This brief covers 10 crystals of three elements. Their volume per atom, density, band gap and shear modulus, as listed in the table, were calculated with revPBE in GPAW 26.7.0.

| crystal | volume per atom (Å³) | density (g/cm³) | band gap (eV) | shear modulus (GPa) |
|---|---|---|---|---|
| VAlFe2 (Heusler) | 11.872 | 6.6 | 0.000 | 135 |
| Al3As2P (Imm2) | 23.009 | 3.1 | 1.559 | 42 |
| Al2SbAs (P-4m2) | 27.168 | 3.8 | 0.741 | 33 |
| InAlSb2 (P-4m2) | 33.576 | 4.8 | 0.265 | 24 |
| LiInTe2 (P-4m2) | 34.987 | 4.5 | 0.855 | 11 |
| GaBP2 (P3m1) | 16.559 | 3.6 | 0.403 | 73 |
| TlPbI3 (cubic perovskite) | 53.833 | 4.9 | 1.568 | 5 |
| LiZnAs (half-Heusler) | 18.262 | 4.5 | 0.482 | 38 |
| GaAlN2 (P-4m2) | 11.593 | 4.5 | 2.465 | 105 |
| LiZnP (half-Heusler) | 16.321 | 3.5 | 1.428 | 48 |

Of all entries, the shear modulus is highest for VAlFe2, at 135 GPa, and lowest for TlPbI3, at 5 GPa. Crystals with a higher shear modulus tend to have a smaller volume per atom. The tendency does not hold for VAlFe2 and GaAlN2. Although VAlFe2 has a higher shear modulus (135 GPa, against 105 GPa for GaAlN2), its volume per atom of 11.872 Å³ is larger than the 11.593 Å³ of GaAlN2.

Volumes calculated with revPBE tend to be somewhat larger than measured values, so the resulting densities are slightly low.